For 9 crystals that contain phosphorus, the minimum direct gap, volume per atom and density were computed at the PBE+rVV10L level in VASP and are listed here.

| crystal | structure | minimum direct gap (eV) | volume per atom (Å³) | density (g/cm³) |
|---|---|---|---|---|
| Mg3P2 | Pn-3m | 1.17 | 21.7 | 2.07 |
| BP | wurtzite | 2.72 | 11.7 | 2.97 |
| GaP | zinc blende | 1.65 | 20.6 | 4.06 |
| GaAlP2 | R3m | 1.76 | 20.7 | 3.19 |
| Ga2AsP | P-4m2 | 0.88 | 21.9 | 4.64 |
| InP | wurtzite | 0.54 | 26.1 | 4.64 |
| InBSbP | R3m | 0.55 | 22.1 | 5.24 |
| SrZn2P2 | P-3m1 | 0.87 | 20.6 | 4.53 |
| BP | zinc blende | 3.39 | 11.7 | 2.97 |

The density was highest for InBSbP (5.24 g/cm³) and lowest for Mg3P2 (2.07 g/cm³). On the whole, the density tended to be lower where the minimum direct gap was larger. GaAlP2 and Mg3P2 went against the tendency. The minimum direct gap was larger for GaAlP2 (1.76 eV) than for Mg3P2 (1.17 eV), while the density of GaAlP2 (3.19 g/cm³) was higher than that of Mg3P2 (2.07 g/cm³).